Films that contain aluminium: band gap, surface energy, mean nearest-neighbour distance and ionisation energy

This table contains calculated values of band gap, surface energy, mean nearest-neighbour distance and ionisation energy for 6 films that contain aluminium. The calculations used PBE and were carried out in GPAW.

```
crystal        crystal structure    film  band gap (eV)  surface energy (J/m²)  mean nearest-neighbour distance (Å)  ionisation energy (eV)
Al2O3(100)                  C2/m  17.4 Å           4.28                  0.605                                 1.81                     6.8
AlN(10-10)              wurtzite   8.1 Å           2.52                  2.115                                 1.84                     5.6
AlAuO2(10-10)           P6_3/mmc   7.6 Å           0.24                  0.835                                 1.96                     4.8
ScAlN2(110)               P4/mmm   4.3 Å           1.03                  1.045                                 2.06                     3.5
AlGaS3(100)                 C2/m  22.7 Å           1.39                  0.158                                 2.33                     6.0
AlP(110)             zinc blende  11.6 Å           1.28                  0.897                                 2.36                     5.7
```

The data show a tendency for a higher ionisation energy to go with a larger band gap. AlAuO2(10-10) and ScAlN2(110) deviate from this tendency. AlAuO2(10-10) has the higher ionisation energy of the two (4.8 eV against 3.5 eV), yet its band gap is smaller than that of ScAlN2(110) (0.24 eV against 1.03 eV). Band gap ranges from 0.24 eV for AlAuO2(10-10) to 4.28 eV for Al2O3(100).